We calculate the mean nearest-neighbour distance and density of states near the Fermi level of 11 crystals that contain cerium with PBEsol, running VASP 6.6.1, and collect the results in this table.

| crystal | mean nearest-neighbour distance (Å) | DOS within 0.2 eV of the Fermi level (states/eV per atom) |
|---|---|---|
| CeTe (rock salt) | 3.1163 | 3.83 |
| Ce3Tl (Cu3Au type) | 3.3305 | 3.32 |
| CeCdPd (P-62m) | 2.8688 | 2.69 |
| CeZrNi4 (F-43m) | 2.6015 | 1.49 |
| Ce2MnN2Cl2 (I4/mmm) | 2.3695 | 1.47 |
| Ce2ZnCu3 (Cm) | 2.6417 | 1.39 |
| CeCu2Si2 (I4/mmm) | 2.5065 | 1.31 |
| CeRu2Si2 (I4/mmm) | 2.5301 | 1.13 |
| CeZn2In3Rh (P-4m2) | 2.7862 | 1.11 |
| CeFeCoGe2 (I-4m2) | 2.4720 | 1.08 |
| CeHfN2 (P4/mmm) | 2.3689 | 0.69 |

At 3.83 states/eV per atom, the density of states near the Fermi level of CeTe is the highest in the table. CeHfN2 sits at the other end with 0.69 states/eV per atom. In most cases, a crystal whose density of states near the Fermi level is higher also has a larger mean nearest-neighbour distance. Compare Ce2MnN2Cl2 with CeZn2In3Rh: Ce2MnN2Cl2 has a higher density of states near the Fermi level (1.47 states/eV per atom against 1.11 states/eV per atom), and still its mean nearest-neighbour distance is smaller (2.3695 Å against 2.7862 Å).